The density and mean nearest-neighbour distance of crystals of three elements

Using PBE in Quantum ESPRESSO, we calculated the density and mean nearest-neighbour distance of 10 crystals of three elements, and the results are collected in the table below. Mean atomic masses come straight from the formulae rather than from the calculations.

```
crystal   structure  density (g/cm³)  mean atomic mass (u)  mean nearest-neighbour distance (Å)
B3Sb2N         P3m1             5.51                  48.3                                1.955
Hf3TiO8        P2/m             8.01                  59.3                                2.047
ScIn3O6          R3             6.24                  48.5                                2.124
W3Mo5N8        P3m1            11.66                  71.5                                2.160
Ga2SbN          R3m             5.75                  68.8                                2.174
InBiO3          R32             8.17                  74.4                                2.248
MgCdS2          R3m             3.39                  50.2                                2.500
HfAlNi6      P4/mmm             9.53                  69.7                                2.529
Fe5Rh4Ir       P4/m            10.75                  88.3                                2.604
Pb2SeS         Pmm2             7.59                 131.4                                2.976
```

No crystal in the table has a mean nearest-neighbour distance above that of Pb2SeS, which comes to 2.976 Å, and none falls below that of B3Sb2N, at 1.955 Å. A larger mean nearest-neighbour distance tends to go with a higher mean atomic mass in this table. The comparison of MgCdS2 with W3Mo5N8 goes against the trend. With 2.500 Å to 2.160 Å, MgCdS2 has the larger mean nearest-neighbour distance, but with 50.2 u to 71.5 u, its mean atomic mass is the lower of the two.